The table lists the mean nearest-neighbour distance and band gap of 7 sheets that contain tellurium, calculated with optB88-vdW in VASP.

| crystal | form | mean nearest-neighbour distance (Å) | band gap (eV) |
|---|---|---|---|
| GeSb2Te4 | single layer | 3.00 | 0.36 |
| GeBiSbTe4 | single layer | 3.02 | 0.36 |
| WTeSe | turned 180°, Te over Se | 2.63 | 0.73 |
| SnBiSbTe4 | single layer | 3.11 | 0.73 |
| Sc2Te2Se | single layer | 2.80 | 0.74 |
| Sb2Te2Se | single layer | 2.98 | 0.83 |
| Bi2Te2Se | single layer | 3.05 | 1.04 |

Sorting by mean nearest-neighbour distance gives no recognisable order in band gap. The 4 crystals that contain selenium have a mean band gap of 0.83 eV, the others one of 0.48 eV.